The table below lists the minimum direct gap and ionisation energy of 9 films that contain germanium, all calculated with optB88-vdW in SIESTA. Before these calculations, all structures were relaxed with a different method, PBEsol.

| crystal | crystal structure | film | minimum direct gap (eV) | ionisation energy (eV) |
|---|---|---|---|---|
| Si2GeC(11-20) | P3m1 | 7.0 Å | 0.4 | 4.756 |
| Sc2GeTe2Se2(100) | Imm2 | 8.4 Å | 0.6 | 4.522 |
| Si2GeN4(010) | P2_1/m | 4.4 Å | 0.7 | 6.030 |
| GeTe(11-20) | R3m | 6.2 Å | 0.7 | 4.812 |
| Si2Ge2SnC(100) | Imm2 | 3.6 Å | 0.9 | 4.862 |
| HfGeO4(100) | Cmmm | 13.1 Å | 1.1 | 7.997 |
| GeSnO4(100) | P-42_1m | 6.9 Å | 1.7 | 8.186 |
| SiGeO4(010) | Cmmm | 9.2 Å | 1.9 | 7.740 |
| ZrGeO4(001) | I4_1/a | 10.5 Å | 3.8 | 7.629 |

- If you plot the ionisation energy against the minimum direct gap, most points follow a rising trend, so a larger minimum direct gap usually means a higher ionisation energy.
- Contrary to this tendency, ZrGeO4(001) has a larger minimum direct gap than HfGeO4(100) (3.8 eV against 1.1 eV), while its ionisation energy is lower (7.629 eV against 7.997 eV).
- As for the minimum direct gap, the two ends of the range are marked by ZrGeO4(001) with 3.8 eV and by Si2GeC(11-20) with 0.4 eV.
- Grouping the crystals gives the following means for the minimum direct gap: 2.1 eV for the 4 that contain oxygen, and 0.7 eV for the remainder.